Table of mean nearest-neighbour distance and maximum zone-centre phonon frequency without LO shift for crystals that contain tungsten

The mean nearest-neighbour distance and maximum zone-centre phonon frequency without LO shift in this table belong to 12 crystals that contain tungsten and result from calculations with PBE+D3(BJ) in the unnamed plane-wave code.

```
crystal    structure  mean nearest-neighbour distance (Å)  max. phonon at Γ, no LO shift (cm⁻¹)
WTeSe            R3m                                 2.60                                278.40
WMoSe4          Pmmn                                 2.53                                338.95
TaWS4           Pmma                                 2.42                                401.41
WSnS4          P-3m1                                 2.50                                406.32
Nb2WMoS8        Pmm2                                 2.42                                420.73
W3SeS5            Cm                                 2.42                                423.15
W2SeS3          Pmm2                                 2.43                                429.75
WS2              R3m                                 2.41                                431.31
W2SeS3         P-3m1                                 2.43                                432.55
Cu2WS4         P-42m                                 2.26                                449.51
Cu2WP2Cl2       Fmm2                                 2.27                                449.92
W3MoSeS7        P3m1                                 2.42                                464.16
```

In general, a higher maximum zone-centre phonon frequency without LO shift goes with a smaller mean nearest-neighbour distance in this table. W2SeS3 (Pmm2) and TaWS4 go against the tendency. The maximum zone-centre phonon frequency without LO shift of W2SeS3 (Pmm2) is higher (429.75 cm⁻¹, compared with 401.41 cm⁻¹), and still its mean nearest-neighbour distance is larger: 2.43 Å compared with 2.42 Å.